### Summary of densities of states near the Fermi level for crystals that contain nickel

The following table summarises densities of states near the Fermi level for 10 crystals that contain nickel. The values were computed in Quantum ESPRESSO at the PBE level. Structures relaxed previously with PBEsol were used for these calculations. Mean atomic masses are given for reference and were obtained from the formulae, not from the calculations.

```
crystal      structure  mean atomic mass (u)  DOS within 0.2 eV of the Fermi level (states/eV per atom)
Al3NiCu           P3m1                    41                                                      0.199
Ni3PdSi2Ge2         Pm                    60                                                      0.299
NiPdSi2         P2_1/m                    55                                                      0.326
NiCu3             R-3m                    62                                                      0.516
AlNiCu            P3m1                    50                                                      0.534
ZnNiTe2          P-3m1                    95                                                      0.585
InNi2Bi         Pmn2_1                   110                                                      0.594
Ni2CuSn           Amm2                    75                                                      0.613
Co8NiRu           P3m1                    63                                                      0.915
YCoNi4            Cmmm                    64                                                      1.117
```

The density of states near the Fermi level is highest for YCoNi4, with 1.117 states/eV per atom, and lowest for Al3NiCu, with 0.199 states/eV per atom. A higher density of states near the Fermi level mostly goes with a higher mean atomic mass. One departure from this is found for Co8NiRu compared with ZnNiTe2. The density of states near the Fermi level is higher for Co8NiRu (0.915 states/eV per atom against 0.585 states/eV per atom), but the mean atomic mass is lower (63 u against 95 u).